The following table holds refractive index, effective electron mass and shear modulus of 16 crystals that contain oxygen, as computed with PBEsol in VASP 6.6.1.

```
crystal            long-wavelength refractive index  electron mass (mₑ)  shear modulus (GPa)
K2TaPO6 (Fm-3m)                                2.22                0.71               155.71
CsKNb2O6 (P4/mmm)                              2.67                0.38               117.65
HfSiSn2O8 (Cmm2)                               2.10                0.31               110.92
LiTaO3 (P4/mbm)                                2.34                0.44               106.85
YGaO3 (Pnma)                                   2.14                0.46                86.64
Sr2HfSnO6 (C2/m)                               2.07                0.38                81.19
MgZnGa4O8 (F-43m)                              1.98                0.26                79.43
AlGa2InO6 (P-3m1)                              2.03                0.24                76.40
Mg6TeSeO12 (R-3)                               1.85                0.49                74.84
GaBiSO6 (P312)                                 2.28                0.71                71.79
Ba2SrSO6 (Fm-3m)                               2.05                0.49                64.36
TaNbV2O10 (Pm)                                 2.41                0.81                47.77
LiNO3 (R-3c)                                   1.65                3.69                28.68
Ba2SeSO6 (Pm)                                  1.84                0.89                27.49
KTcO4 (I4_1/a)                                 1.68                2.55                11.79
Rb3As5O9 (P31m)                                1.77                0.62                 4.16
```

K2TaPO6 has the highest shear modulus in the table, at 155.71 GPa, and Rb3As5O9 the lowest, at 4.16 GPa. We see a general tendency for a higher shear modulus to go with a higher refractive index. Sr2HfSnO6 and TaNbV2O10 do not fit the tendency. With the higher shear modulus (81.19 GPa against 47.77 GPa), Sr2HfSnO6 still has the lower refractive index (2.07 against 2.41). The comparison of HfSiSn2O8 with GaBiSO6 yields a further exception. Here HfSiSn2O8 shows the higher shear modulus, 110.92 GPa against 71.79 GPa for GaBiSO6, and still its refractive index is lower, namely 2.10 rather than 2.28. Among these crystals, 3 contain tantalum. Their shear modulus averages 103.44 GPa, while the rest average 64.26 GPa.